Each row of the table is one of 9 crystals of space group P-43m, and the columns give the density, volume per atom and formation energy. These values were obtained by calculation with HSE06 in VASP.

```
crystal,density (g/cm³),volume per atom (Å³),formation energy (eV/atom)
Mg3ZnS4,2.521,21.945,-1.3870
Mg3ZnSe4,3.701,25.469,-1.2708
Al4Sb3P,3.895,26.867,-0.3435
Zn3CuS4,4.154,19.384,-0.6625
Mn3BeSe4,4.281,23.744,-0.9729
Ga3InP4,4.305,21.593,-0.4414
Cd3PbTe4,5.697,38.434,-0.4662
Hg3PbTe4,7.101,38.564,-0.2290
Hg3PbSe4,7.284,32.055,-0.3009
```

Sort the rows by formation energy and the density mostly climbs along with it, so a higher formation energy usually means a higher density. Al4Sb3P and Mn3BeSe4 run against this tendency. Al4Sb3P has the higher formation energy of the two (-0.3435 eV/atom and -0.9729 eV/atom), while its density is lower (3.895 g/cm³ and 4.281 g/cm³).

If we take only the crystals that contain zinc, there are 3 of them, and their mean formation energy is -1.1068 eV/atom. The remaining ones come to -0.4590 eV/atom. Start by finding the ends of the range. Hg3PbTe4 has the highest formation energy in the table, -0.2290 eV/atom, and Mg3ZnS4 has the lowest formation energy, -1.3870 eV/atom.